Computed density of states near the Fermi level, density and mean nearest-neighbour distance of crystals of space group Pmmm that contain carbon

For 11 crystals of space group Pmmm that contain carbon, the table gives density of states near the Fermi level, density and mean nearest-neighbour distance. The values come from r2SCAN calculations run in VASP. Unlike the other columns, the mean atomic mass needs no calculation beyond the formula.

```
crystal      mean atomic mass (u)  DOS within 0.2 eV of the Fermi level (states/eV per atom)  density (g/cm³)  mean nearest-neighbour distance (Å)
Mg2Co3Ni3C2                  42.6                                                      0.522            6.659                               2.0238
HfTi3C4                      46.3                                                      0.252            6.777                               2.1560
HfTi3C2N2                    46.8                                                      0.275            7.431                               2.1541
ZrNb3C4                      52.2                                                      0.344            7.445                               2.2486
TaNb3C4                      63.5                                                      0.333            9.386                               2.2281
Hf2NbVC4                     68.6                                                      0.374           10.067                               2.2267
Hf3TiC4                      78.9                                                      0.122           10.990                               2.2649
ZrHf3C4                      84.3                                                      0.121           11.118                               2.3197
ZrHf3C3N                     84.6                                                      0.162           11.365                               2.3041
ZrTa3C4                      85.3                                                      0.306           12.254                               2.2418
ZrHf3PC3                     86.7                                                      0.194           10.329                               2.3440
```

On the whole, mean atomic mass follows mean nearest-neighbour distance: where the mean nearest-neighbour distance is larger, the mean atomic mass tends to be higher. Compare ZrNb3C4 with Hf2NbVC4. ZrNb3C4 has the larger mean nearest-neighbour distance, 2.2486 Å against 2.2267 Å, and still its mean atomic mass of 52.2 u is lower than the 68.6 u of Hf2NbVC4. Likewise, Hf3TiC4 has a larger mean nearest-neighbour distance than ZrTa3C4, 2.2649 Å compared with 2.2418 Å, while its mean atomic mass is lower, with 78.9 u for Hf3TiC4 and 85.3 u for ZrTa3C4. ZrNb3C4 and ZrTa3C4 match closely in mean nearest-neighbour distance (2.2486 Å, 2.2418 Å) and still differ clearly in mean atomic mass (52.2 u, 85.3 u).